The table below lists the band gaps of 14 crystals that contain sulfur, calculated with HSE06 in VASP 6.6.1. All structures were first relaxed with r2SCAN, and the properties were then calculated on those geometries. The mean atomic mass needs no calculation of this kind, since it is fixed by the formula of each crystal.

```
crystal                band gap (eV)  mean atomic mass (u)
Li2ZnSiS4 (Pmn2_1)              4.14                    29
ZnBeS2 (R3m)                    3.90                    35
LuScS3 (Pnma)                   2.69                    63
Rb2TiCu2S4 (P4_2/mcm)           2.66                    53
In2CdSe3S (P1)                  2.01                    87
ZrHfSN2 (Cm)                    1.83                    66
Zn2Hg2SeS3 (P3m1)               1.22                    88
ZrHfSn2S8 (C2/m)                1.19                    64
Cd2TeS (Cm)                     1.02                    96
Cd4Te2SeS (R3m)                 0.91                   102
Cd4Hg2Te4SeS (C2)               0.84                   123
ZnHgTeS (Pmm2)                  0.62                   106
TiS (WC type)                   0.00                    40
Hg5TeSeS3 (R3m)                 0.00                   131
```

Taking only the 5 crystals that contain tellurium, the band gap averages 0.68 eV, whereas the others average 2.18 eV. Sorting the table by mean atomic mass shows the band gap changing in the opposite direction in most cases, if not in all. Among the crystals that break the pattern are Zn2Hg2SeS3 and TiS, where a higher mean atomic mass for Zn2Hg2SeS3 (88 u against 40 u) goes with a larger band gap (1.22 eV against 0.00 eV).